Table of change in volume per atom and distance to the site's neighbours for carbon-doped crystals

The table lists the change in volume per atom and distance to the site's neighbours of 8 carbon-doped crystals, calculated with GFN1-xTB in tblite 0.8.0.

\begin{tabular}{lrrrr}
\hline
crystal & crystal structure & defect & change in volume (\%) & mean distance to neighbours (Å) \\
\hline
TiN & I4/mmm & C-doped, +0.75\% biaxial strain in the (001) plane, cell of 32 atoms & 0.4 & 2.10 \\
SiGe7 & P-43m & C-doped, cell of 64 atoms & -1.5 & 2.18 \\
GaAs & Cmc2\_1 & C-doped, +1\% biaxial strain in the (10-10) plane, cell of 32 atoms & -2.3 & 2.14 \\
Si3Ge & Cmcm & C-doped, +2.4\% biaxial strain in the (010) plane, cell of 32 atoms & -2.9 & 2.06 \\
AlAs & zinc blende & C-doped, cell of 32 atoms & -3.3 & 2.03 \\
In2AsP & P-4m2 & C-doped, cell of 24 atoms & -4.0 & 2.28 \\
Al4AsP3 & Amm2 & C-doped, −1.2\% biaxial strain in the (001) plane, cell of 32 atoms & -1.8 & 2.08 \\
In6As5P & P3m1 & C-doped, cell of 48 atoms & -2.5 & 2.28 \\
\hline
\end{tabular}

Of all the crystals listed, C-doped TiN has the largest change in volume per atom (0.4 %) and C-doped In2AsP the smallest (-4.0 %). The change in volume per atom and the distance to the site's neighbours show no clear relation in this table. A mean change in volume per atom of -2.8 % is found for the 5 crystals that contain arsenic, and one of -1.3 % for the others.